Using PET-OMat-S in UPET, I worked out the maximum shift of a host atom and outward shift of the neighbours for 14 point defects in crystals that contain oxygen, and these calculated values make up the table below.

| crystal | crystal structure | defect | max. shift of a host atom (Å) | mean outward shift of neighbours (Å) |
|---|---|---|---|---|
| Mg6NiO8 | Fm-3m | Ni-on-Mg antisite, cell of 30 atoms | 0.011 | 0.003 |
| Mg2SiO4 | Imma | Mg vacancy (site 2 of 3), cell of 27 atoms | 0.190 | 0.112 |
| BaTiSi3O9 | P-6c2 | Ti-on-Si antisite, cell of 28 atoms | 0.217 | 0.165 |
| MgSiO3 | R3c | Si-on-Mg antisite, cell of 40 atoms | 0.190 | 0.046 |
| Sr3LiSbO6 | R-3c | Sr vacancy, cell of 43 atoms | 0.538 | 0.152 |
| TiZn2O4 | P4_122 | Zn-on-Ti antisite, cell of 28 atoms | 0.130 | 0.093 |
| TiVO4 | P-42_1m | V-on-Ti antisite, cell of 24 atoms | 0.032 | −0.008 |
| Sr2VCrO6 | Fm-3m | Cr vacancy, cell of 39 atoms | 0.288 | 0.163 |
| Zn5CoO6 | Cm | Zn vacancy (site 2 of 5), cell of 35 atoms | 0.668 | 0.326 |
| Li2MnNiO4 | I-4m2 | Ni-on-Mn antisite, cell of 32 atoms | 0.160 | 0.082 |
| Zr3HfO8 | I-42m | Zr vacancy (site 2 of 2), cell of 23 atoms | 0.211 | 0.174 |
| GeO2 | P4_2/mnm | Ge vacancy, −0.5% biaxial strain in the (001) plane, cell of 23 atoms | 0.086 | 0.060 |
| MgZnO2 | P4/mmm | Mg vacancy, +3% biaxial strain in the (001) plane, cell of 31 atoms | 0.165 | 0.138 |
| AlGaCu2O4 | P-3m1 | Al vacancy, cell of 31 atoms | 0.169 | 0.165 |

- Broadly speaking, the outward shift of the neighbours and the maximum shift of a host atom rise together, though there are some exceptions.
- The Zn-on-Ti antisite in TiZn2O4 goes against this. Its outward shift of the neighbours is larger than that of the Si-on-Mg antisite in MgSiO3 (0.093 Å against 0.046 Å), yet its maximum shift of a host atom is smaller (0.130 Å against 0.190 Å).
- Another case that does not fit is the Zr vacancy in Zr3HfO8 against the Sr vacancy in Sr3LiSbO6. Although the Zr vacancy in Zr3HfO8 has the larger outward shift of the neighbours, at 0.174 Å rather than 0.152 Å, its maximum shift of a host atom of 0.211 Å is smaller than the 0.538 Å calculated for the Sr vacancy in Sr3LiSbO6.
- Taking the 3 crystals that contain zinc on their own gives a mean outward shift of the neighbours of 0.186 Å, while the rest of the table averages 0.101 Å.
- The outward shift of the neighbours is largest for the Zn vacancy in Zn5CoO6, at 0.326 Å, and smallest for the V-on-Ti antisite in TiVO4, at −0.008 Å.